**Films with (100) faces and their density of states near the Fermi level, work function and maximum atomic spin moment**

The table contains 10 films with (100) faces. For each crystal it shows the density of states near the Fermi level, work function and maximum atomic spin moment, calculated with PBEsol in GPAW 26.7.0.

| crystal | crystal structure | film | DOS within 0.2 eV of the Fermi level (states/eV per atom) | work function (eV) | max. spin moment of an atom (μB) |
|---|---|---|---|---|---|
| NiPdPt3(100) | – | 8 Å, Ni at the surface | 1.8 | 5.24 | 0.80 |
| VO2(100) | P4_2/mnm | 9.1 Å | 0.4 | 5.74 | 1.30 |
| Co6Ir(100) | C2/m | 4.1 Å | 1.0 | 4.77 | 1.78 |
| Co2NiCu(100) | I4/mmm | 3.4 Å | 1.2 | 4.80 | 1.81 |
| CoNi4(100) | C2/m | 3.5 Å | 1.7 | 5.00 | 1.89 |
| MnP(100) | Pnma | 5.2 Å | 0.7 | 4.95 | 2.17 |
| Fe2As(100) | P4/nmm | 3.6 Å | 0.8 | 4.56 | 2.24 |
| Mn2Ga5(100) | P4/mbm | 13.0 Å | 0.4 | 4.26 | 2.68 |
| MnGaFeBi(100) | Pmn2_1 | 4.1 Å | 1.0 | 4.31 | 3.31 |
| RbMnSb(100) | P4/nmm | 11.5 Å | 0.7 | 2.54 | 3.76 |

Among these crystals, the work function ranges from 2.54 eV for RbMnSb(100) to 5.74 eV for VO2(100). In general, the maximum atomic spin moment is smaller where the work function is larger, although there are exceptions. CoNi4(100) and Co6Ir(100) do not follow this tendency. CoNi4(100) has the larger work function (5.00 eV against 4.77 eV), but its maximum atomic spin moment is larger (1.89 μB against 1.78 μB). For the 4 crystals that contain manganese, the mean work function is 4.01 eV, compared with 5.02 eV for the others.